## Computed mean nearest-neighbour distance and effective electron mass for crystals that contain lanthanum

Here are the calculated mean nearest-neighbour distance and effective electron mass of 8 crystals that contain lanthanum. Method: r2SCAN, run in VASP 6.6.1. Mean atomic masses come from the formulas, not from the calculations.

| crystal | structure | mean nearest-neighbour distance (Å) | mean atomic mass (u) | electron mass (mₑ) |
|---|---|---|---|---|
| LaTa2AlO8 | Cm | 1.9168 | 54.6 | 1.0 |
| LaSbO3 | R3m | 2.0444 | 61.7 | 0.8 |
| LaAlS3 | R-3c | 2.4890 | 52.4 | 0.7 |
| LiLaHfTiO6 | F-43m | 2.1180 | 46.8 | 0.7 |
| LaYH2O4 | Pm | 1.6419 | 36.7 | 0.6 |
| LaHO2 | P2_1/m | 1.6837 | 43.0 | 0.6 |
| LaCuTeO | P4/nmm | 2.5239 | 86.5 | 0.4 |
| LaTaPb2O6 | Fm-3m | 2.2300 | 83.0 | 0.3 |

In most cases, the crystal with the higher mean atomic mass also has the larger mean nearest-neighbour distance. Not all crystals follow this. LaTa2AlO8 has a higher mean atomic mass than LiLaHfTiO6, 54.6 u against 46.8 u. Its mean nearest-neighbour distance, 1.9168 Å, is still smaller than the 2.1180 Å of LiLaHfTiO6. The largest mean nearest-neighbour distance is found for LaCuTeO (2.5239 Å), the smallest mean nearest-neighbour distance for LaYH2O4 (1.6419 Å).

Calculations like these cannot tell whether each crystal can be made. Some of them exist only on paper.